Table of minimum direct gap, ionisation energy and surface energy for films with (110) faces

For 12 films with (110) faces we calculated the minimum direct gap, ionisation energy and surface energy with r2SCAN+rVV10 in the unnamed code, and the results are gathered in the table below.

| crystal | crystal structure | film | minimum direct gap (eV) | ionisation energy (eV) | surface energy (J/m²) |
|---|---|---|---|---|---|
| Cs2SiF6(110) | Fm-3m | 12.5 Å | 7.5 | 8.233 | 0.3 |
| HgZnTe2(110) | I-42d | 6.7 Å | 1.5 | 5.281 | 0.4 |
| PbSe(110) | rock salt | 8.8 Å | 1.4 | 4.770 | 0.4 |
| MgZnTe2(110) | I-42d | 20.0 Å | 2.6 | 5.753 | 0.5 |
| TiO2(110) | rutile | 6.5 Å | 2.8 | 7.837 | 0.7 |
| CaF2(110) | fluorite | 3.8 Å | 6.8 | 7.674 | 0.7 |
| YScInN3(110) | I4mm | 4.7 Å | 0.9 | 3.665 | 1.2 |
| YPO4(110) | I4_1/amd | 7.3 Å | 5.2 | 7.610 | 1.2 |
| YPtSb(110) | half-Heusler | 4.6 Å | 0.2 | 3.499 | 1.4 |
| Y2Si2O7(110) | C2/m | 5.4 Å | 4.3 | 6.339 | 1.4 |
| AlWO4(110) | C2/m | 4.8 Å | 1.3 | 5.163 | 1.7 |
| BP(110) | zinc blende | 16.1 Å | 1.7 | 5.706 | 2.3 |

On the whole, the minimum direct gap follows the ionisation energy: where the ionisation energy is higher, the minimum direct gap tends to be larger too. TiO2(110) and YPO4(110) break the pattern: TiO2(110) has the higher ionisation energy of the two (7.837 eV versus 7.610 eV), and still its minimum direct gap (2.8 eV) is smaller than that of YPO4(110) (5.2 eV). The highest ionisation energy in the table belongs to Cs2SiF6(110) (8.233 eV), and the lowest to YPtSb(110) (3.499 eV).